Crystals of space group P-6m2: density, maximum zone-centre phonon frequency without LO shift and mean nearest-neighbour distance

Here are calculated values for 12 crystals of space group P-6m2, covering density, maximum zone-centre phonon frequency without LO shift and mean nearest-neighbour distance, obtained with PBE using VASP. The mean atomic mass in the table is not a calculated result but follows directly from the formula.

```
crystal    density (g/cm³)  mean atomic mass (u)  max. phonon at Γ, no LO shift (cm⁻¹)  mean nearest-neighbour distance (Å)
La2BeP2Te            4.098                 79.40                                 889.9                               2.5238
InBN2                5.347                 38.41                                 792.1                               1.9578
Ta2CN               14.306                 96.98                                 668.0                               2.2485
LiInO2               5.011                 38.44                                 601.7                               2.1124
Li6BiP               3.276                 35.20                                 469.7                               2.5557
ScTaS2               5.998                 72.51                                 407.2                               2.5086
YRu3SiSn             8.245                 89.82                                 375.5                               2.6367
MgSi3                2.723                 27.14                                 323.8                               2.6504
BaLiBi               5.716                117.75                                 315.5                               3.1446
Ba3Se2S              4.617                100.33                                 230.7                               3.2895
Na6BiSb              3.176                 58.59                                 188.3                               3.1545
GaIr2Sb             13.027                143.98                                 180.6                               2.6333
```

- On the whole, a higher maximum zone-centre phonon frequency without LO shift goes along with a smaller mean nearest-neighbour distance in this set.
- One pair that goes against the trend is La2BeP2Te and LiInO2. The maximum zone-centre phonon frequency without LO shift is 889.9 cm⁻¹ for La2BeP2Te and 601.7 cm⁻¹ for LiInO2, while the mean nearest-neighbour distance is 2.5238 Å and 2.1124 Å, so the mean nearest-neighbour distance of La2BeP2Te is larger despite its higher maximum zone-centre phonon frequency without LO shift.
- The same happens with BaLiBi and GaIr2Sb, where BaLiBi has a higher maximum zone-centre phonon frequency without LO shift of 315.5 cm⁻¹ against 180.6 cm⁻¹ for GaIr2Sb and still ends up with a larger mean nearest-neighbour distance, 3.1446 Å as opposed to 2.6333 Å.